### Crystals of space group P4/mmm and their calculated volume per atom and density

Listed below are 15 crystals of space group P4/mmm together with their volume per atom and density. These quantities were computed at the PET-OMat-S level, and UPET was used for all calculations.

```
crystal,volume per atom (Å³),density (g/cm³)
TiVCN,9.4,5.50
CoSi,10.8,6.71
Ba2YCu3O8,12.8,6.33
Zn4Ni5Sn,12.8,8.73
Zr2In2CN3,12.9,7.48
Sr2TiTaO6,13.0,6.41
Sr2TiSnO6,13.1,5.55
TiTaPb2O6,13.2,9.30
Al5CoRu4,13.2,7.51
SrCaSn2O6,13.7,5.60
CuRu2,15.5,9.49
TiGa,15.8,6.20
Mg4As2Se,23.3,3.32
MgIn,23.5,4.92
InSn,28.0,6.92
```

When the volume per atom is compared with the density, no clear pattern emerges. Here the density is calculated by dividing the mean atomic mass in u by the volume per atom in Å³ and multiplying the result by 1.6605, which gives the value in g/cm³. The lowest density is obtained for Mg4As2Se, with 3.32 g/cm³, and the highest for CuRu2, with 9.49 g/cm³.